**Project table of crystals that contain titanium with minimum direct gaps**

We ran HSEsol calculations in VASP on 9 crystals that contain titanium and collected their minimum direct gaps in the table below. The crystal structures were relaxed beforehand with PBE, not with the method used for these values. No calculation is needed for the mean atomic mass: it follows from the chemical formula.

```
crystal    structure  mean atomic mass (u)  minimum direct gap (eV)
TiSiO4            P2                    23                    5.491
MgTiO3           R-3                    24                    5.195
TiO2          rutile                    27                    3.276
TiO2            Pbcn                    27                    4.134
TiO2          P3_221                    27                    4.975
CaTiO3          Amm2                    27                    4.431
Zr3TiS8         Amm2                    48                    1.284
TiGe     zinc blende                    60                    0.710
Hf3TiS8        P-4m2                    70                    1.172
```

The minimum direct gap and the mean atomic mass mostly move in opposite directions here, with a few crystals out of step. An exception to watch for is Hf3TiS8. Its minimum direct gap of 1.172 eV is above the 0.710 eV of TiGe, and still its mean atomic mass (70 u) is higher than that of TiGe (60 u). Split the table in two: the 6 crystals that contain oxygen average 4.584 eV in minimum direct gap, and the rest average 1.055 eV. Of all the entries, TiSiO4 has the largest minimum direct gap, at 5.491 eV, and TiGe has the smallest, at 0.710 eV.